# Computed surface energy and mean nearest-neighbour distance of selected films with (11-20) faces that contain silver

The table below lists the surface energy and mean nearest-neighbour distance of 12 films with (11-20) faces that contain silver, calculated with EAM in LAMMPS 22 Jul 2025.

| crystal | crystal structure | film | surface energy (J/m²) | mean nearest-neighbour distance (Å) |
|---|---|---|---|---|
| AlAg(11-20) | R-3m | 5.8 Å | 1.120 | 2.7590 |
| CoAg(11-20) | WC type | 4.0 Å | 1.407 | 2.5414 |
| Cu4Ag3Pt(11-20) | R3m | 4.1 Å | 1.589 | 2.5756 |
| CuAg(11-20) | R-3m | 9.6 Å | 1.273 | 2.6346 |
| AgW2(11-20) | CdI2 type | 4.6 Å | 1.600 | 2.7121 |
| Cu3AgPt(11-20) | R3m | 8.2 Å | 1.717 | 2.5377 |
| AgAu(11-20) | WC type | 8.7 Å | 1.123 | 2.7467 |
| Ag2Pd7(11-20) | P-31m | 9.6 Å | 1.568 | 2.6831 |
| AlCuAg(11-20) | P3m1 | 4.2 Å | 1.345 | 2.6099 |
| Ag3Pd(11-20) | P-6m2 | 8.5 Å | 1.200 | 2.7428 |
| AgAu2(11-20) | P-3m1 | 5.8 Å | 1.102 | 2.7372 |
| NiAg(11-20) | WC type | 4.0 Å | 1.307 | 2.5424 |

At 2.7590 Å, the mean nearest-neighbour distance of AlAg(11-20) is the largest listed here. The smallest value, 2.5377 Å, is that of Cu3AgPt(11-20). Taken as a whole, the table shows a tendency for the mean nearest-neighbour distance to be smaller in crystals whose surface energy is higher. For AgW2(11-20) (surface energy 1.600 J/m², mean nearest-neighbour distance 2.7121 Å) and NiAg(11-20) (surface energy 1.307 J/m², mean nearest-neighbour distance 2.5424 Å), the tendency fails: the higher surface energy belongs to AgW2(11-20), yet its mean nearest-neighbour distance is larger.